# A table of mean nearest-neighbour distance and formation energy for crystals that contain gallium

For 11 crystals that contain gallium, the table gives the mean nearest-neighbour distance and formation energy. These are calculated values, obtained with PET-OMat-S in UPET.

| crystal | mean nearest-neighbour distance (Å) | formation energy (eV/atom) |
|---|---|---|
| YSc2GaN4 (Imm2) | 2.16 | −1.3496 |
| ScAl2GaN4 (I-4) | 1.94 | −1.2084 |
| Al2GaBN4 (I-4) | 1.74 | −0.9987 |
| AlGaS3 (R3c) | 2.40 | −0.7464 |
| AlGaPt (R-3m) | 2.56 | −0.7454 |
| Al2GaAsN2 (P2_1) | 2.02 | −0.7040 |
| Ga5InAs5P (Cm) | 2.47 | −0.3162 |
| AlGaIn2Sb4 (Fmm2) | 2.74 | −0.1189 |
| AlGa2In2Sb5 (I-4m2) | 2.74 | −0.1180 |
| Ga3InSb4 (P3m1) | 2.72 | −0.1156 |
| GaCuSn (I4mm) | 2.73 | 0.0846 |

On the whole, a larger mean nearest-neighbour distance goes with a higher formation energy, but not in every case. One exception is YSc2GaN4, with a mean nearest-neighbour distance of 2.16 Å and a formation energy of −1.3496 eV/atom, compared with Al2GaBN4, with a mean nearest-neighbour distance of 1.74 Å and a formation energy of −0.9987 eV/atom. Its mean nearest-neighbour distance is larger, but its formation energy is lower.

Comparing AlGaS3 with Al2GaAsN2 gives a further exception. The mean nearest-neighbour distance is larger for AlGaS3 (2.40 Å against 2.02 Å), but the formation energy of AlGaS3 is lower (−0.7464 eV/atom against −0.7040 eV/atom). The 4 crystals that contain nitrogen have a mean formation energy of −1.0652 eV/atom, and the others one of −0.2966 eV/atom. Of all the crystals listed, GaCuSn has the highest formation energy (0.0846 eV/atom) and YSc2GaN4 the lowest (−1.3496 eV/atom).